# Volume per atom and density of crystals of space group C2

We look at 9 crystals of space group C2. The table gives their volume per atom and density. The values were calculated in GPAW 26.7.0 with PBEsol. The mean atomic mass needs no calculation of the crystal. The formula is enough.

| crystal | volume per atom (Å³) | density (g/cm³) | mean atomic mass (u) |
|---|---|---|---|
| Al2Ga2CdHgTe8 | 31.5 | 5.7 | 109.09 |
| Mg2Ag4SiGeTe8 | 30.6 | 5.4 | 100.10 |
| Ga2In3As5 | 25.9 | 5.5 | 85.85 |
| W3Si5Ge | 13.6 | 10.4 | 84.95 |
| Ta3Si5Ge | 14.6 | 9.5 | 83.99 |
| Ga2Ag2SeS3 | 22.0 | 5.0 | 66.29 |
| Si2GeS6 | 21.5 | 2.8 | 35.68 |
| ZrTiO4 | 12.8 | 4.4 | 33.85 |
| Fe2TeSO8F2 | 12.8 | 4.1 | 31.24 |

Crystals with a larger volume per atom mostly have a higher mean atomic mass as well. Ga2Ag2SeS3 has a larger volume per atom than W3Si5Ge (22.0 Å³ against 13.6 Å³). Yet its mean atomic mass is lower: 66.29 u against 84.95 u. Take the 3 crystals that contain gallium. Their volume per atom is 26.5 Å³ on average. The remaining crystals average 17.6 Å³.